Single layers that contain sulfur: calculated mean nearest-neighbour distance and band gap

Calculations with PBE in GPAW give the mean nearest-neighbour distance and band gap listed below for 19 single layers that contain sulfur.

```
crystal       mean nearest-neighbour distance (Å)  band gap (eV)
Sn2TeSeS2                                    2.69          0.000
In4TeSe2S                                    2.66          1.410
Ge6Te5S                                      2.64          0.957
In8TeSe4S3                                   2.63          1.490
ZrHf2TeSe3S2                                 2.63          0.202
In8Se5S3                                     2.60          1.532
HfTaTeSeS2                                   2.58          0.000
SiSn3Se4S4                                   2.52          0.656
Ga2In2TeS3                                   2.48          1.131
Nb5S8                                        2.47          0.000
SiGeSn2Se4S4                                 2.47          0.471
PtSn2SeS5                                    2.46          1.931
WSnS4                                        2.46          0.000
Pt2TeS3                                      2.45          1.307
NbWMoS6                                      2.42          0.000
ReMo2SeS5                                    2.41          0.000
ZnGa2S4                                      2.32          1.019
P2SeS2                                       2.18          2.206
CrPS4                                        2.12          0.797
```

In this set of crystals, the band gap does not follow the mean nearest-neighbour distance in any recognizable way.